# A table of density and minimum optical phonon frequency for crystals of space group P4/mmm that contain copper

The values in the table below are the density and minimum optical phonon frequency of 14 crystals of space group P4/mmm that contain copper, calculated with PET-MAD-S 1.6 using UPET.

```
crystal    density (g/cm³)  min. optical phonon at Γ (cm⁻¹)
Li5CuSO2               2.4                           151.59
NbCu2Pt               12.0                            65.65
CuSn                   8.2                            52.60
CuPt2W                18.3                            96.37
NaCuI2                 5.1                           -87.52
NiCu                   9.4                           210.55
GaCu                   8.3                           127.00
LiCu4Bi2P              7.0                          -129.84
CuAu                  14.8                           142.66
TiCuRu2                9.5                           121.67
InCu                   8.8                           105.52
Al4Cu3Pt               7.6                            76.60
TiAl2Cu                4.8                           166.95
CuPbPF                 7.0                           -81.47
```

Between the minimum optical phonon frequency and the density I can see no clear relation in this table. The minimum optical phonon frequency ranges from -129.84 cm⁻¹ for LiCu4Bi2P up to 210.55 cm⁻¹ for NiCu.

The phonon frequencies below follow the usual convention, so a negative value stands for an imaginary frequency. Any such value tells us the structure is not stable as it stands.